Table of gap between filled and empty levels and maximum atomic spin moment for point defects in crystals that contain germanium

The gap between filled and empty levels and maximum atomic spin moment given below were computed for 7 point defects in crystals that contain germanium at the revTPSS level, with VASP used for all runs. The structures used were not relaxed with the present method but had been relaxed earlier with PBE.

| crystal | crystal structure | defect | gap between filled and empty levels (eV) | max. spin moment of an atom (μB) |
|---|---|---|---|---|
| SiGeO4 | C2 | N-doped, cell of 36 atoms | 1.63 | 0.60 |
| Mg2SiGeN4 | Pc | C-doped, cell of 32 atoms | 0.72 | 0.33 |
| Hf2GeO6 | C222 | 16.7% N | 0.55 | 0.54 |
| Zr3Ge3N8 | R3 | Ge vacancy, cell of 27 atoms | 0.27 | 0.47 |
| Mg2SiGeO6 | Cm | Mg vacancy (6-fold site), cell of 29 atoms | 0.00 | 0.46 |
| Si13Ge3 | Cm | Si vacancy (site 2 of 13), cell of 31 atoms | 0.00 | 0.01 |
| Si5GeN8 | I-4 | B-doped, cell of 28 atoms | 0.00 | 0.07 |

A larger maximum atomic spin moment mostly goes together with a larger gap between filled and empty levels in this table. Exceptions exist, such as the Ge vacancy in Zr3Ge3N8 compared with C-doped Mg2SiGeN4. The maximum atomic spin moment of the Ge vacancy in Zr3Ge3N8 (0.47 μB) is larger than that of C-doped Mg2SiGeN4 (0.33 μB), but its gap between filled and empty levels (0.27 eV) is smaller than 0.72 eV.